# Calculated maximum atomic spin moment and density of states near the Fermi level of point defects in crystals that contain cobalt

Listed below are maximum atomic spin moment and density of states near the Fermi level of 9 point defects in crystals that contain cobalt. Every value was calculated with r2SCAN using the unnamed plane-wave code. The crystal structures were relaxed beforehand with another method, PBEsol.

| crystal | crystal structure | defect | max. spin moment of an atom (μB) | DOS within 0.4 eV of the Fermi level (states/eV per atom) |
|---|---|---|---|---|
| Fe4Co3Rh | P4/mmm | Co vacancy (site 3 of 3), cell of 31 atoms | 3.180 | 0.425 |
| Fe2CoNi5 | Pmmm | Al-doped, cell of 32 atoms | 3.084 | 0.491 |
| Fe4CoNi2Pt | P4/mmm | Zn-doped, cell of 32 atoms | 2.955 | 0.697 |
| Co | hcp | Fe-doped, cell of 36 atoms | 2.815 | 0.804 |
| Co5Ir5Ru2 | P3m1 | 25% Pt | 2.151 | 0.931 |
| TaCo3Ni3Mo | Amm2 | Co-on-Mo antisite, cell of 32 atoms | 2.079 | 0.681 |
| CoAg | R-3m | Mg-doped, cell of 32 atoms | 2.046 | 0.570 |
| Co3Ir | P-6m2 | Co-on-Ir antisite, cell of 36 atoms | 2.007 | 0.855 |
| CoNi3Si4 | Pm | Co-on-Si antisite (site 1 of 4), cell of 32 atoms | 1.886 | 0.321 |

No clear link between the maximum atomic spin moment and the density of states near the Fermi level can be seen here. For Mg-doped CoAg and the Co-on-Ir antisite in Co3Ir, similar values of maximum atomic spin moment, 2.046 μB and 2.007 μB, come with distinct values of density of states near the Fermi level, 0.570 states/eV per atom and 0.855 states/eV per atom. Looking at the density of states near the Fermi level alone, the range runs from 0.321 states/eV per atom for the Co-on-Si antisite in CoNi3Si4 to 0.931 states/eV per atom for Co5Ir5Ru2 with 25% Pt.